## Films that contain cobalt: surface energy and mean nearest-neighbour distance

This entry collects surface energy and mean nearest-neighbour distance for 19 films that contain cobalt. None of the values is measured: I calculated all of them in UPET 0.3.1 with PET-OMat-S.

\begin{tabular}{lrrrr}
\hline
crystal & crystal structure & film & surface energy (J/m²) & mean nearest-neighbour distance (Å) \\
\hline
CoNiB2(100) & P2\_1/m & 3.7 Å & 2.346 & 1.849 \\
Co2MoB4(001) & Immm & 12.4 Å & 2.282 & 1.934 \\
VCoNiSi3(11-20) & R3m & 3.8 Å & 1.880 & 2.266 \\
CoGe(110) & C2/m & 3.6 Å & 1.349 & 2.281 \\
CoAuSi4(11-20) & R-3m & 5.9 Å & 1.014 & 2.313 \\
FeCoSi2(100) & P2\_1 & 4.4 Å & 2.131 & 2.317 \\
TiCoSi(100) & Pnma & 9.1 Å & 2.552 & 2.336 \\
CaCoNiP2(100) & I-4m2 & 5.7 Å & 1.137 & 2.336 \\
CoSi(110) & CsCl type & 11.8 Å & 0.819 & 2.357 \\
CeCo2Si2(100) & I4/mmm & 7.8 Å & 1.648 & 2.376 \\
FeCoNi(11-20) & P3m1 & 4.9 Å & 2.357 & 2.382 \\
Fe2CoNi3(100) & C2 & 4.1 Å & 2.033 & 2.410 \\
MnCo(11-20) & WC type & 7.3 Å & 2.766 & 2.416 \\
CoCu2Ru(11-20) & P3m1 & 6.4 Å & 2.105 & 2.455 \\
Co2Ag(110) & I4/mmm & 5.7 Å & 1.550 & 2.458 \\
Fe2CoNi(110) & Pmmm & 6.2 Å & 2.131 & 2.471 \\
CoRh(11-20) & R-3m & 6.5 Å & 2.252 & 2.509 \\
Al4CoRh2Ru(110) & P4mm & 6.2 Å & 1.973 & 2.524 \\
CoNiPt2(110) & Pmmm & 8.6 Å & 1.697 & 2.598 \\
\hline
\end{tabular}

No crystal here exceeds the mean nearest-neighbour distance of CoNiPt2(110), which is 2.598 Å, and none falls below that of CoNiB2(100), which is 1.849 Å. Knowing the surface energy of a crystal in this table tells little about its mean nearest-neighbour distance. CoNiB2(100) and FeCoNi(11-20) have nearly the same surface energy, 2.346 J/m² and 2.357 J/m², but clearly different mean nearest-neighbour distances: 1.849 Å and 2.382 Å.